# Worked example: maximum shift of a host atom, outward shift of the neighbours and defect formation energy of point defects in crystals that contain oxygen

Consider the following 7 point defects in crystals that contain oxygen. Their maximum shift of a host atom, outward shift of the neighbours and defect formation energy were calculated using SevenNet at the SevenNet-0+D3(BJ) level, and the results are given in the table.

| crystal | crystal structure | defect | max. shift of a host atom (Å) | mean outward shift of neighbours (Å) | defect formation energy (eV) |
|---|---|---|---|---|---|
| GeO2 | P3_221 | Ge vacancy, cell of 26 atoms | 0.6 | -0.27 | 11.81 |
| Si3GeO8 | Cmmm | Ge-on-Si antisite (site 2 of 2), cell of 24 atoms | 0.1 | 0.07 | 3.28 |
| CaCdSi2O6 | C2/c | Cd vacancy, cell of 39 atoms | 0.5 | 0.08 | 4.92 |
| Bi2SO2 | I4/mmm | O vacancy, cell of 24 atoms | 0.2 | 0.14 | 3.33 |
| AlGa2InO6 | R3 | In-on-Al antisite, cell of 40 atoms | 0.2 | 0.17 | 4.10 |
| SnSiO4 | P2 | O vacancy (site 1 of 6), cell of 35 atoms | 0.7 | 0.32 | 4.32 |
| La5YO9 | P3m1 | La vacancy (site 2 of 5), cell of 44 atoms | 1.0 | 0.36 | 11.58 |

Crystals with a larger maximum shift of a host atom tend, on the whole, to have a higher defect formation energy as well. Compare the O vacancy in SnSiO4 with the Ge vacancy in GeO2. The maximum shift of a host atom of the O vacancy in SnSiO4 is larger (0.7 Å against 0.6 Å), while its defect formation energy is lower (4.32 eV against 11.81 eV). The maximum shift of a host atom is largest for the La vacancy in La5YO9 (1.0 Å) and smallest for the Ge-on-Si antisite in Si3GeO8 (0.1 Å). The defects are neutral, and their energies are for atoms exchanged with the pure elements.